The table lists effective electron mass, entropy at 298 K and bulk modulus for 8 crystals of three elements, calculated with r2SCAN in VASP. Mean atomic masses are taken from the formulas, not from the calculations.

| crystal | structure | electron mass (mₑ) | entropy at 298 K (J/(K·mol of atoms)) | bulk modulus (GPa) | mean atomic mass (u) |
|---|---|---|---|---|---|
| Si3GeO8 | Pmmm | 0.45 | 9.3 | 297 | 23.74 |
| GeSiC2 | P-4m2 | 0.30 | 11.0 | 212 | 31.18 |
| Al6AsN5 | P31m | 0.29 | 12.9 | 175 | 25.57 |
| AlGa3O6 | R3 | 0.30 | 14.4 | 241 | 33.21 |
| PtSnO4 | P2/m | 0.62 | 17.4 | 209 | 62.96 |
| Mg4TeSe3 | P-43m | 0.26 | 33.4 | 47 | 57.72 |
| AlIn4As5 | I-4m2 | 0.04 | 36.7 | 61 | 86.09 |
| K2PdCl4 | P4/mmm | 1.07 | 38.2 | 15 | 46.63 |

Across the table, the entropy at 298 K ranges from 9.3 J/(K·mol of atoms) for Si3GeO8 to 38.2 J/(K·mol of atoms) for K2PdCl4. Crystals with a higher bulk modulus tend to have a lower entropy at 298 K. Against the trend, AlGa3O6, although its bulk modulus (241 GPa) is higher than that of GeSiC2 (212 GPa), has an entropy at 298 K of 14.4 J/(K·mol of atoms), which is higher than the 11.0 J/(K·mol of atoms) of GeSiC2. Mean entropy at 298 K: 13.7 J/(K·mol of atoms) for the 3 crystals that contain oxygen, 26.4 J/(K·mol of atoms) for the rest.